**Data on crystals that contain titanium: transverse speed of sound, volume per atom, shear modulus and longitudinal speed of sound**

For 10 crystals that contain titanium, the transverse speed of sound, volume per atom, shear modulus and longitudinal speed of sound given here were obtained from PBEsol calculations carried out with the unnamed code.

```
crystal               transverse speed of sound (km/s)  volume per atom (Å³)  shear modulus (GPa)  longitudinal speed of sound (km/s)
HfTi4N4 (I4/m)                                    4.48                10.748                146.6                               7.793
Ti4Co4SbAs3 (P-43m)                               3.57                14.737                 92.5                               6.382
Mg2ZrTi3O10 (Cm)                                  4.19                11.819                 68.4                               8.096
TiAlMo2C2 (P6_3/mmc)                              4.54                11.879                139.7                               7.877
Ti2SiN (R3m)                                      5.11                12.023                124.3                               8.702
HfTiO4 (P6_3)                                     2.28                26.889                 15.6                               6.016
ZrTiO4 (P6_3mc)                                   2.66                27.210                 14.6                               7.234
TiW2CN2 (Cm)                                      4.61                 9.889                271.0                               7.585
Ti6Ta (I4/mmm)                                    1.97                16.666                 25.9                               4.828
MgTiO3 (R3c)                                      4.62                10.160                 83.9                               8.483
```

At one end of the range stands ZrTiO4, whose volume per atom of 27.210 Å³ is the largest in the table, and at the other end TiW2CN2, with 9.889 Å³. The volume per atom and the shear modulus tend to move in opposite directions: where the volume per atom is larger, the shear modulus is mostly lower. The tendency does not hold for every pair. TiAlMo2C2 has the larger volume per atom (11.879 Å³ against 10.160 Å³ for MgTiO3), yet its shear modulus of 139.7 GPa is higher than that of MgTiO3, at 83.9 GPa. Among the 4 crystals that contain oxygen, the volume per atom averages 19.020 Å³, whereas the others give a mean of 12.657 Å³.